The table reports change in volume per atom, maximum gap near the Fermi level, maximum atomic spin moment and distance to the site's neighbours for 9 zinc-doped crystals that contain oxygen. These values were not measured but calculated, with PBEsol in VASP.

| crystal | crystal structure | defect | change in volume (%) | max. gap near the Fermi level (eV) | max. spin moment of an atom (μB) | mean distance to neighbours (Å) |
|---|---|---|---|---|---|---|
| AlBO3 | R-3c | Zn-doped, cell of 40 atoms | 2.90 | 5.242 | 0.17 | 1.7812 |
| KBe2BO3F2 | R32 | Zn-doped, cell of 36 atoms | 2.54 | 5.174 | 0.26 | 1.8296 |
| Al2SiO5 | P-1 | Zn-doped, cell of 32 atoms | 1.86 | 5.058 | 0.23 | 2.0312 |
| ScAl2GaO6 | R3 | Zn-doped, cell of 40 atoms | 1.50 | 4.282 | 0.09 | 2.0899 |
| MgAlInO4 | R3m | Zn-doped, cell of 28 atoms | 1.41 | 2.214 | 0.19 | 1.9969 |
| AlGaIn2O6 | Cm | Zn-doped, cell of 30 atoms | 1.12 | 1.724 | 0.16 | 1.9067 |
| MgCr2O4 | I4_1/amd | Zn-doped, cell of 28 atoms | -0.13 | 1.306 | 2.70 | 1.9544 |
| ScGaO3 | R3c | Zn-doped, cell of 40 atoms | -0.54 | 3.495 | 0.11 | 2.0969 |
| AlFeBi2O6 | R3 | Zn-doped, cell of 40 atoms | -0.54 | 0.415 | 3.69 | 2.1058 |

Crystals with a larger change in volume per atom tend to have a larger maximum gap near the Fermi level as well. An exception to this tendency is provided by Zn-doped AlGaIn2O6 and Zn-doped ScGaO3: Zn-doped AlGaIn2O6 has the larger change in volume per atom of the two (1.12 % against -0.54 %), yet its maximum gap near the Fermi level (1.724 eV) is smaller than that of Zn-doped ScGaO3 (3.495 eV).